Data set of band gap, surface energy and work function for films that contain indium

The band gap, surface energy and work function given here for 12 films that contain indium were obtained by calculation, using PBEsol as implemented in Quantum ESPRESSO 7.5.

| crystal | crystal structure | film | band gap (eV) | surface energy (J/m²) | work function (eV) |
|---|---|---|---|---|---|
| GaIn2Sb2N(100) | I-4m2 | 8.2 Å | 0.0 | 0.4 | 4.144 |
| YSc3In2N6(100) | C2/m | 4.9 Å | 0.0 | 2.3 | 4.232 |
| Sc3In2N5(100) | C2/m | 13.8 Å | 0.0 | 2.4 | 5.130 |
| Sc2AlIn2N5(100) | C2/m | 13.7 Å | 0.0 | 2.6 | 5.087 |
| InCuF4(100) | C2/m | 10.3 Å | 0.0 | 0.7 | 5.250 |
| InPtSn(010) | Pmmn | 6.8 Å | 0.0 | 0.9 | 4.475 |
| BaIn4(100) | I4/mmm | 7.4 Å | 0.0 | 0.6 | 3.854 |
| BaIn2SiGe(100) | I4mm | 6.9 Å | 0.0 | 0.5 | 3.745 |
| In2CuAu(10-10) | P-3m1 | 14.6 Å | 0.0 | 0.8 | 3.985 |
| Sc4InN5(100) | C2/m | 4.6 Å | 0.0 | 3.4 | 3.670 |
| InAuSb2(11-20) | P3m1 | 4.3 Å | 0.0 | 0.4 | 4.846 |
| InMo3Se3(0001) | P6_3/m | 4.5 Å | 0.0 | 1.0 | 4.628 |

Averaged over the 4 crystals that contain scandium, the surface energy is 2.7 J/m². For the remaining crystals the mean is 0.7 J/m². Comparing the surface energy with the work function across the table, no clear pattern appears.